## Crystals that contain oxygen: minimum direct gaps

Below are minimum direct gaps of 9 crystals that contain oxygen. None of the values is measured. They were computed in the unnamed plane-wave code with PBE0+D3(BJ). Before these calculations, each structure was relaxed with PBE. Mean atomic mass is derived from the formula. It is not an output of the calculations.

```
crystal,structure,mean atomic mass (u),minimum direct gap (eV)
SiGeO4,P2_1/c,27.45,5.4
MgZnO2,R-3m,30.42,5.2
Zn2Al3InO8,Cm,32.47,4.6
TaVO5,Pmn2_1,44.56,4.1
MgZnO2,Pmn2_1,30.42,4.0
ZnSnO3,C2/m,46.42,4.0
MgZn3O4,P3m1,35.56,3.5
In2O3,C2/m,55.53,3.0
ZnHgO2,P3m1,74.49,1.0
```

The trend is negative. A larger minimum direct gap usually comes with a lower mean atomic mass. Compare Zn2Al3InO8 with MgZnO2 (Pmn2_1). The minimum direct gap of Zn2Al3InO8 is larger, at 4.6 eV against 4.0 eV. The mean atomic mass of Zn2Al3InO8 is higher, at 32.47 u against 30.42 u. This breaks the trend. The minimum direct gap spans from 1.0 eV for ZnHgO2 to 5.4 eV for SiGeO4.